### Crystals of space group Im-3: density and volume per atom

Below are the density and volume per atom of 12 crystals of space group Im-3. The values come from PBE calculations done in VASP 6.6.1, not from measurement. Unlike the other columns, the mean atomic mass is simply worked out from the formula.

| crystal | mean atomic mass (u) | density (g/cm³) | volume per atom (Å³) |
|---|---|---|---|
| Al12Mo | 32.29 | 3.2 | 16.774 |
| SrV4Mn3O12 | 32.41 | 5.2 | 10.410 |
| LaRu4P12 | 53.82 | 5.7 | 15.662 |
| LaRu4As12 | 84.84 | 7.5 | 18.732 |
| CaFe4Sb12 | 101.45 | 7.4 | 22.870 |
| FeSb3 | 105.28 | 7.2 | 24.139 |
| NiSb3 | 105.99 | 7.1 | 24.740 |
| CoSb3 | 106.05 | 7.5 | 23.635 |
| BaFe4Sb12 | 107.17 | 7.6 | 23.264 |
| LaRu4Sb12 | 117.90 | 8.1 | 24.310 |
| LaOs4Sb12 | 138.88 | 9.4 | 24.600 |
| IrSb3 | 139.38 | 8.9 | 25.864 |

The volume per atom ranges from 10.410 Å³ for SrV4Mn3O12 to 25.864 Å³ for IrSb3. The volume per atom and the mean atomic mass broadly follow each other in this table: where one is larger, the other is mostly higher. Compare FeSb3 and BaFe4Sb12: FeSb3 has a larger volume per atom, 24.139 Å³ against 23.264 Å³, and still its mean atomic mass of 105.28 u is lower than the 107.17 u of BaFe4Sb12. For LaRu4P12 15.662 Å³, LaRu4As12 18.732 Å³, LaRu4Sb12 24.310 Å³, where one element moves down a group, the volume per atom rises at every step. If we take only the 8 crystals that contain antimony, the mean volume per atom is 24.178 Å³, compared with 15.395 Å³ for the remaining ones.